This table holds the densities of states near the Fermi level of 11 crystals of space group P4/mmm that contain sulfur, calculated with PBEsol in GPAW 26.7.0. I did not relax the structures with the method used for these numbers. They were relaxed with PBE first. The mean atomic mass column comes straight from the formula, not from the calculations.

| crystal | DOS within 0.2 eV of the Fermi level (states/eV per atom) | mean atomic mass (u) |
|---|---|---|
| InTlSeS | 0.50 | 107.6 |
| Zn4Bi2S | 0.40 | 101.6 |
| GaTlSeS | 0.43 | 96.3 |
| AlTlSeS | 0.43 | 85.6 |
| ZnPbS2 | 0.20 | 84.2 |
| Zn4Sb2S | 0.36 | 76.7 |
| MgSnTeS | 0.09 | 75.7 |
| K2TaNbS6 | 0.35 | 54.4 |
| MgSnS2 | 0.05 | 51.8 |
| BaSrTi2S6 | 0.27 | 51.3 |
| Zn4P2S | 0.30 | 50.8 |

The density of states near the Fermi level ranges from 0.05 states/eV per atom for MgSnS2 to 0.50 states/eV per atom for InTlSeS. Sorting by mean atomic mass roughly sorts by density of states near the Fermi level too, since higher mean atomic masses tend to come with higher densities of states near the Fermi level. ZnPbS2 and K2TaNbS6 go against this. ZnPbS2 has the higher mean atomic mass of the two, 84.2 u compared with 54.4 u, but its density of states near the Fermi level, 0.20 states/eV per atom, is lower than the 0.35 states/eV per atom of K2TaNbS6. For Zn4Sb2S I get a mean atomic mass of 76.7 u and for MgSnTeS one of 75.7 u, so nearly the same. Their densities of states near the Fermi level, 0.36 states/eV per atom and 0.09 states/eV per atom, are clearly apart.